### Table of Poisson's ratio, density and volume per atom for crystals that contain tin

The Poisson's ratio, density and volume per atom reported here for 12 crystals that contain tin are calculated values. I obtained them with r2SCAN, as implemented in the unnamed plane-wave code, and list them in the table.

| crystal | Poisson's ratio | density (g/cm³) | volume per atom (Å³) |
|---|---|---|---|
| CdSn4Se5 (I4/m) | 0.29 | 6.126 | 26.6 |
| FeRu5Sn6 (C2/m) | 0.31 | 9.038 | 19.5 |
| KLaSn2O6 (Pmm2) | 0.26 | 6.347 | 13.4 |
| SiSn (P2_1) | 0.19 | 5.033 | 24.2 |
| Si2Ge3Sn (P3m1) | 0.21 | 4.596 | 23.7 |
| Sn3SeS2 (P-3m1) | 0.26 | 5.439 | 25.4 |
| SnS2 (Fd-3m) | 0.23 | 4.274 | 23.7 |
| NiAgSn2 (P-3m1) | 0.32 | 8.472 | 19.8 |
| Si7Sn (Pm) | 0.22 | 3.012 | 21.7 |
| Ti3SnC (Pm-3m) | 0.43 | 6.020 | 15.1 |
| SnP (rock salt) | 0.29 | 5.807 | 21.4 |
| SnSeS (Imma) | 0.23 | 4.998 | 25.4 |

On the whole, the density rises with the Poisson's ratio: where the Poisson's ratio is higher, the density is mostly higher too. This does not hold for SnS2 and SiSn. Although SnS2 has the higher Poisson's ratio (0.23 against 0.19), its density (4.274 g/cm³) is lower than that of SiSn (5.033 g/cm³). I find the highest Poisson's ratio for Ti3SnC (0.43) and the lowest Poisson's ratio for SiSn (0.19). Averaged over the 3 crystals that contain silicon, the Poisson's ratio is 0.21. For the other crystals the mean is 0.29.